The table lists 18 crystals of space group C2/m with their mean nearest-neighbour distance, bulk modulus, Debye temperature and formation energy. We calculated these values with PET-OMAD-S, using UPET.

```
crystal      mean nearest-neighbour distance (Å)  bulk modulus (GPa)  elastic Debye temperature (K)  formation energy (eV/atom)
WSnTeSe3                                   2.597               27.04                            162                     -0.2142
Ba3Ge7Pb2                                  2.911               37.97                            183                     -0.2879
Cd3SnTe2Se2                                2.837               53.20                            208                     -0.3660
Ge3SnS4                                    2.628               60.38                            306                     -0.3164
Mg2HgC3N6                                  1.491               93.65                            390                     -0.3162
Zr4CuAg                                    2.874              106.03                            266                     -0.1145
Nb3Al8                                     2.699              120.67                            553                     -0.3637
Ti3Mo4                                     2.647              172.78                            335                     -0.1441
Sc3In2N5                                   2.229              186.63                            620                     -1.1585
Sc4InN5                                    2.205              194.94                            726                     -1.6258
WSiGe                                      2.607              199.05                            505                     -0.2269
Ti2W3                                      2.691              204.30                            281                     -0.0546
Sc3AlGa2N6                                 2.124              225.82                            722                     -1.2971
Hf3NbN4                                    2.211              259.27                            511                     -1.7646
WMo6                                       2.711              264.44                            386                     -0.0019
TaNb3V2C6                                  2.125              278.02                            652                     -0.5660
Nb8CN7                                     2.187              295.77                            677                     -1.2590
HfTa2W2C5                                  2.175              301.33                            484                     -0.4356
```

Crystals with a higher bulk modulus tend to have a higher Debye temperature. The trend is not strict. The trend does not hold for HfTa2W2C5 and Sc4InN5. HfTa2W2C5 has a bulk modulus of 301.33 GPa, which is higher than the 194.94 GPa of Sc4InN5. Its Debye temperature of 484 K is still lower than the 726 K of Sc4InN5. We separate the 3 crystals that contain tin from the rest. Their mean bulk modulus is 46.87 GPa, against 196.04 GPa for the others.